Here are 15 point defects in crystals that contain aluminium with their defect formation energy and outward shift of the neighbours. Every value was computed with SevenNet-l3i5, and the runs were done in SevenNet 0.13.0.

| crystal | crystal structure | defect | defect formation energy (eV) | mean outward shift of neighbours (Å) |
|---|---|---|---|---|
| Al5As3P2 | Cm | P vacancy (site 1 of 2), cell of 29 atoms | 3.8 | -0.32 |
| Al7As6P | R3m | As vacancy (site 4 of 6), cell of 41 atoms | 3.6 | -0.32 |
| AlGa2P3 | P3m1 | P vacancy (next to 3 Al and 1 Ga), cell of 23 atoms | 3.7 | -0.12 |
| ScAlGa6O12 | P1 | Sc-on-Ga antisite (site 1 of 6), cell of 40 atoms | -4.2 | 0.08 |
| Li3Al2Pd3 | Pmm2 | Al vacancy (site 1 of 2), cell of 31 atoms | 1.6 | -0.03 |
| TiAlWC | P-6m2 | W-on-Ti antisite, cell of 32 atoms | 1.6 | 0.00 |
| Al2InN3 | Cmc2_1 | In vacancy, cell of 47 atoms | 5.3 | 0.23 |
| GaAl3N4 | P-42m | Al vacancy (site 1 of 2), −3% biaxial strain in the (001) plane, cell of 31 atoms | 9.3 | 0.17 |
| InAlN2 | I-42d | In vacancy, cell of 31 atoms | 5.6 | 0.28 |
| AlGaInAs3 | P3m1 | As vacancy (next to 1 Al and 3 Ga), cell of 23 atoms | 3.0 | -0.02 |
| Hf2Al4C5 | R-3m | C vacancy (next to 3 Al and 3 Hf), cell of 32 atoms | 1.1 | 0.16 |
| Al2GaSb3 | P3m1 | Al vacancy (site 1 of 2), cell of 23 atoms | 1.3 | -0.25 |
| AlGaO3 | Cm | O vacancy (site 4 of 6), cell of 29 atoms | 6.7 | -0.05 |
| Sc6AlInN8 | Pmmm | N vacancy (next to 2 Al and 4 Sc), cell of 31 atoms | 3.1 | 0.14 |
| Al2PN | P3m1 | P vacancy, −2% biaxial strain in the (0001) plane, cell of 35 atoms | 1.2 | -0.19 |

The defect formation energy spans from -4.2 eV for the Sc-on-Ga antisite in ScAlGa6O12 up to 9.3 eV for the Al vacancy in GaAl3N4. In this table, the outward shift of the neighbours and the defect formation energy show no clear relation to each other.

The energies below are for neutral defects, taking the pure elements as the source and sink of atoms.